Calculated maximum zone-centre phonon frequency without LO shift, density and minimum optical phonon frequency of crystals that contain zinc

For 13 crystals that contain zinc, the maximum zone-centre phonon frequency without LO shift, density and minimum optical phonon frequency come from calculations with MACE-MPA-0+D3(BJ) in MACE. The table collects them. The formula alone gives the mean atomic mass. No calculation was needed for it.

| crystal | max. phonon at Γ, no LO shift (cm⁻¹) | density (g/cm³) | min. optical phonon at Γ (cm⁻¹) | mean atomic mass (u) |
|---|---|---|---|---|
| Mg3Zn2Pb3S8 (C2/m) | 330.19 | 5.474 | −32.27 | 68 |
| Zn2AsI (P3m1) | 238.28 | 4.986 | 17.50 | 83 |
| Mg3Zn2CdS6 (P3m1) | 394.81 | 3.218 | 27.35 | 42 |
| ZnCdTe2 (P3m1) | 169.13 | 5.653 | 30.38 | 108 |
| ZnSb (Pbca) | 200.13 | 6.395 | 32.27 | 94 |
| ZnCdTe2 (P-4m2) | 169.33 | 5.666 | 34.78 | 108 |
| MgZn3S4 (P3m1) | 367.33 | 3.577 | 48.83 | 44 |
| Mg3Zn4CdO8 (Pm) | 589.13 | 4.771 | 57.04 | 36 |
| ZnSnAsP (I2_12_12_1) | 323.62 | 5.048 | 75.05 | 72 |
| Zn4SiGeO8 (I-4) | 855.69 | 4.850 | 87.90 | 35 |
| Mg2Zn3O5 (I-4m2) | 599.01 | 4.483 | 94.43 | 32 |
| ZnAlInO4 (Imma) | 636.22 | 5.693 | 97.54 | 39 |
| ZrZnAl2N4 (Pm) | 727.43 | 4.610 | 115.39 | 33 |

In general, a higher maximum zone-centre phonon frequency without LO shift goes with a higher minimum optical phonon frequency. An exception to the trend: Mg3Zn2Pb3S8 has a higher maximum zone-centre phonon frequency without LO shift than ZnCdTe2 (P-4m2) (330.19 cm⁻¹ against 169.33 cm⁻¹), but a lower minimum optical phonon frequency (−32.27 cm⁻¹ against 34.78 cm⁻¹).

Likewise, Mg3Zn2CdS6 and ZnSnAsP run against the tendency. For Mg3Zn2CdS6, the maximum zone-centre phonon frequency without LO shift is 394.81 cm⁻¹ and the minimum optical phonon frequency is 27.35 cm⁻¹. For ZnSnAsP, the values are 323.62 cm⁻¹ and 75.05 cm⁻¹. So Mg3Zn2CdS6 has the higher maximum zone-centre phonon frequency without LO shift but the lower minimum optical phonon frequency. ZrZnAl2N4 has the highest minimum optical phonon frequency in the table, 115.39 cm⁻¹. Mg3Zn2Pb3S8 has the lowest, −32.27 cm⁻¹. Some phonon frequencies in the table may be negative. These are imaginary frequencies, and they mean the structure is not stable in this form.